### Table of in-plane Young's modulus and mean nearest-neighbour distance for sheets that contain chlorine

This table gives in-plane Young's modulus and mean nearest-neighbour distance for 10 sheets that contain chlorine. None of these values are measured. They come from MACE-MPA-0 calculations carried out in MACE 0.3.16.

| crystal | in-plane Young's modulus (N/m) | mean nearest-neighbour distance (Å) |
|---|---|---|
| CdSnCl6 | 13.97 | 2.52 |
| ZnCl2 | 14.46 | 2.51 |
| InBiPCl | 24.18 | 2.80 |
| FeCl3 | 5.88 | 2.41 |
| CdGeCl6 | 15.31 | 2.39 |
| CrGaS2Cl2 | 65.84 | 2.40 |
| ScFeCl6 | 19.40 | 2.45 |
| FeCl2 | 34.92 | 2.49 |
| ScCl3 | 19.92 | 2.51 |
| CdSiCl6 | 17.36 | 2.30 |

CrGaS2Cl2 has the highest in-plane Young's modulus in the table (65.84 N/m), and FeCl3 the lowest (5.88 N/m). The in-plane Young's modulus and the mean nearest-neighbour distance do not appear to be related in any clear way for these crystals.